This table holds the Fermi velocity, mean nearest-neighbour distance and minimum optical phonon frequency of 11 crystals of space group P-3m1. All values were computed in CP2K at the PBE level.

| crystal | mean Fermi velocity (×10⁵ m/s) | mean nearest-neighbour distance (Å) | min. optical phonon at Γ (cm⁻¹) |
|---|---|---|---|
| TaMoC2 | 3.788 | 2.2382 | 138.13 |
| Ta2W | 4.749 | 2.8047 | 118.37 |
| VWN2 | 4.886 | 2.1098 | 201.77 |
| Nb2W | 4.917 | 2.8125 | 143.37 |
| NiPtTe2 | 4.976 | 2.7337 | 63.66 |
| TaMoN2 | 5.979 | 2.2034 | 162.61 |
| AlWN2 | 7.195 | 2.0672 | 209.78 |
| Al2CuPt | 8.395 | 2.5647 | 123.42 |
| InAuSn2 | 9.024 | 2.9354 | 50.85 |
| Al2CuAu | 9.724 | 2.5526 | 95.15 |
| Al2CuAg | 9.951 | 2.5447 | 108.91 |

On the whole, the mean nearest-neighbour distance falls as the minimum optical phonon frequency rises: where the minimum optical phonon frequency is higher, the mean nearest-neighbour distance tends to be smaller. This does not hold for Nb2W against Al2CuAu. With 143.37 cm⁻¹ its minimum optical phonon frequency is higher than the 95.15 cm⁻¹ of Al2CuAu, but its mean nearest-neighbour distance is larger: 2.8125 Å compared with 2.5526 Å. Averaged over the 3 crystals that contain nitrogen, the minimum optical phonon frequency is 191.39 cm⁻¹. Over the rest it is 105.23 cm⁻¹. The highest minimum optical phonon frequency in the set belongs to AlWN2 at 209.78 cm⁻¹, the lowest to InAuSn2 at 50.85 cm⁻¹.